Computed volume per atom and density for crystals of space group P-1 that contain fluorine

For this table we took 10 crystals of space group P-1 that contain fluorine and ran PBE calculations in VASP to get their volume per atom and density. Unlike the other columns, the mean atomic mass needed no calculation, since the formula fixed it.

| crystal | volume per atom (Å³) | mean atomic mass (u) | density (g/cm³) |
|---|---|---|---|
| Tm2GeF2 | 19.12 | 89.7 | 7.79 |
| HoAuF4 | 18.78 | 73.0 | 6.45 |
| CdF2 | 16.02 | 50.1 | 5.20 |
| TiSeF2 | 17.97 | 41.2 | 3.81 |
| SrCaF4 | 15.39 | 33.9 | 3.66 |
| KZnF3 | 17.02 | 32.3 | 3.15 |
| WCl2F4 | 24.99 | 47.2 | 3.14 |
| WCl4F2 | 28.57 | 51.9 | 3.02 |
| KF | 17.31 | 29.0 | 2.79 |
| LiF | 8.30 | 13.0 | 2.60 |

Crystals whose density was higher usually had a mean atomic mass that was higher as well, with some exceptions. Take TiSeF2 and WCl4F2. TiSeF2 had a higher density (3.81 g/cm³ vs. 3.02 g/cm³) but a lower mean atomic mass (41.2 u vs. 51.9 u), which went against the trend. We saw that WCl4F2 was less dense than TiSeF2 despite its heavier atoms. They simply took up more room, at 28.57 Å³ per atom versus 17.97 Å³. SrCaF4 and WCl2F4 broke the pattern too: SrCaF4 had the higher density, 3.66 g/cm³ against 3.14 g/cm³, yet its mean atomic mass was lower, 33.9 u against 47.2 u. We found that WCl2F4 was less dense than SrCaF4 even though its atoms were heavier. The reason was that they took up more room: 24.99 Å³ per atom against 15.39 Å³. Tm2GeF2 stood out with the highest density of the set, 7.79 g/cm³, and LiF with the lowest density, 2.60 g/cm³.